For 12 films with (100) faces that contain phosphorus, the following table gives the minimum direct gap and electron affinity. These values come from calculations with LDA, carried out in GPAW. It should be kept in mind that the geometries come from a prior relaxation with PBE.

```
crystal	crystal structure	film	minimum direct gap (eV)	electron affinity (eV)
AlGa4P5(100)	Imm2	7.8 Å	1.300	4.28
Al2Ga3As3P2(100)	Imm2	6.0 Å	0.658	5.04
LiP5(100)	Pna2_1	10.5 Å	0.670	4.16
Al2GaP3(100)	I-4m2	5.8 Å	0.579	5.32
Al5P4N(100)	Imm2	7.5 Å	1.524	4.40
Ga4In2SbAsP4(100)	–	8 Å, Sb at the surface	1.237	3.96
Ga2InAsP2(100)	–	8 Å, As at the surface	1.306	4.06
Ga2SbP(100)	Pmn2_1	8.3 Å	1.537	3.96
GaInP2(100)	Pmn2_1	4.0 Å	2.006	3.83
Ga4In2AsP4N(100)	–	8 Å, N at the surface	0.934	4.42
GaIn2AsP2(100)	Imm2	8.3 Å	1.192	4.12
Al2GaAs2P(100)	Imm2	8.0 Å	1.478	4.26
```

The table suggests that the minimum direct gap runs against the electron affinity, so that a larger electron affinity generally goes along with a smaller minimum direct gap. Compare Al5P4N(100) with Ga4In2SbAsP4(100): Al5P4N(100) has the larger electron affinity, 4.40 eV against 3.96 eV, while its minimum direct gap of 1.524 eV is larger than the 1.237 eV of Ga4In2SbAsP4(100). Although Al5P4N(100) and Ga4In2AsP4N(100) hardly differ in electron affinity (4.40 eV and 4.42 eV), they are clearly apart in minimum direct gap, the values being 1.524 eV for Al5P4N(100) and 0.934 eV for Ga4In2AsP4N(100). The two ends of the table in electron affinity are Al2GaP3(100), with 5.32 eV, and GaInP2(100), with 3.83 eV, the former having the largest electron affinity and the latter the smallest electron affinity.